To get a feel for how such data can be read, we start from a table of 6 crystals of four elements. Their mean nearest-neighbour distance and density were calculated with MACE-MPA-0 in MACE.

| crystal | mean nearest-neighbour distance (Å) | density (g/cm³) |
|---|---|---|
| ZrHfTa2O8 (I-4) | 1.988 | 9.17 |
| HfTiSn2O8 (I-42m) | 1.977 | 7.19 |
| KGdIr2S6 (P4/mmm) | 2.515 | 6.27 |
| Ba2Sn2SO5 (Pmmm) | 2.281 | 6.20 |
| ScGaIn2O6 (Cm) | 1.993 | 5.45 |
| Li4AlCu2Ag (R-3m) | 2.588 | 4.21 |

Of all the crystals listed, ZrHfTa2O8 has the highest density (9.17 g/cm³) and Li4AlCu2Ag the lowest (4.21 g/cm³). As a rule of thumb for this table, a higher density mostly comes with a smaller mean nearest-neighbour distance, even if not every pair of crystals follows it. An exception can be found in KGdIr2S6 and ScGaIn2O6. With 6.27 g/cm³, KGdIr2S6 has a higher density than ScGaIn2O6 with 5.45 g/cm³, yet its mean nearest-neighbour distance (2.515 Å) is larger than the mean nearest-neighbour distance of ScGaIn2O6 (1.993 Å).